Using PBE in VASP, we obtain the net spin moment per atom, formation energy and volume per atom of 11 crystals that contain titanium. The table below lists the results. The formula fixes the mean atomic mass, so this column does not depend on the calculations.

| crystal | net moment per atom (μB) | mean atomic mass (u) | formation energy (eV/atom) | volume per atom (Å³) |
|---|---|---|---|---|
| Ti2TaNbCo12 (I4/mmm) | 0.54 | 67.3 | -0.229 | 11.9 |
| HfTiMo2O8 (P2) | 0.32 | 45.5 | -2.465 | 13.0 |
| Ba2TiMnO6 (P4/mmm) | 0.30 | 47.3 | -2.620 | 12.7 |
| Ti2TaNbO8 (C222) | 0.12 | 41.5 | -2.833 | 12.6 |
| TiVPb2O6 (P4/mmm) | 0.10 | 60.9 | -2.086 | 12.2 |
| TiCrSn (Pnma) | 0.06 | 72.9 | -0.004 | 17.2 |
| Sc2TiFe2Ge3 (Cmcm) | 0.00 | 58.4 | -0.560 | 16.1 |
| TiMn2Ir5B2 (P4/mbm) | 0.00 | 114.0 | -0.358 | 13.2 |
| Ti10CrSb5 (I422) | 0.00 | 71.2 | -0.437 | 18.2 |
| Ti3V2Si3 (P6_3/mcm) | 0.00 | 41.2 | -0.752 | 14.4 |
| Hf2Ti3GaNi3 (P6_3/mcm) | 0.00 | 82.9 | -0.233 | 16.0 |

On the whole, the volume per atom falls as the net spin moment per atom rises, with some exceptions. HfTiMo2O8 and TiVPb2O6 go against this tendency: HfTiMo2O8 has the larger net spin moment per atom (0.32 μB against 0.10 μB), yet its volume per atom is larger (13.0 Å³ against 12.2 Å³). Likewise, TiCrSn has a larger net spin moment per atom than TiMn2Ir5B2 (0.06 μB versus 0.00 μB) and still has a volume per atom that is larger, with 17.2 Å³ against 13.2 Å³. Averaged over the 4 crystals that contain oxygen, the volume per atom is 12.6 Å³, compared with 15.3 Å³ for the rest.

With PBE, volumes typically come out slightly above measured values, and densities correspondingly slightly below.